### Substitution energy, change in volume per atom and distance to the site's neighbours, calculated for titanium-doped crystals that contain nitrogen

For each of 10 titanium-doped crystals that contain nitrogen, the table gives the substitution energy, change in volume per atom and distance to the site's neighbours as calculated with PET-OMAD-S in UPET.

```
crystal    crystal structure                                                              defect  substitution energy (eV)  change in volume (%)  mean distance to neighbours (Å)
ScInN2                P4/mmm                                          Ti-doped, cell of 32 atoms                      0.84                  -1.0                            2.181
ZrHfCN                   R3m                                          Ti-doped, cell of 28 atoms                      0.41                  -1.4                            2.250
HfTa2NbN4              P-6m2                                          Ti-doped, cell of 32 atoms                     -0.24                  -1.1                            2.201
Nb4Al2CN               P-3m1                                          Ti-doped, cell of 32 atoms                     -0.56                  -0.4                            2.107
TaNbCN                  P3m1                                          Ti-doped, cell of 36 atoms                     -0.73                  -0.5                            2.195
Zr2TaNbN4               Pmm2                                          Ti-doped, cell of 32 atoms                     -0.94                  -0.6                            2.178
TaW2N3                   R32  Ti-doped, +2% biaxial strain in the (0001) plane, cell of 24 atoms                     -1.77                  -0.7                            2.195
WMoN2                   P3m1                                          Ti-doped, cell of 32 atoms                     -2.87                  -0.3                            2.147
MoN                 P6_3/mmc                                          Ti-doped, cell of 32 atoms                     -3.12                  -0.4                            2.114
TaW7N8                    Pm                                          Ti-doped, cell of 32 atoms                     -4.08                  -0.5                            2.179
```

The distance to the site's neighbours and the change in volume per atom broadly run in opposite directions: crystals with a larger distance to the site's neighbours generally have a smaller change in volume per atom. Ti-doped TaNbCN and Ti-doped ScInN2 run against this: Ti-doped TaNbCN has the larger distance to the site's neighbours (2.195 Å against 2.181 Å), yet its change in volume per atom is larger, -0.5 % against -1.0 %.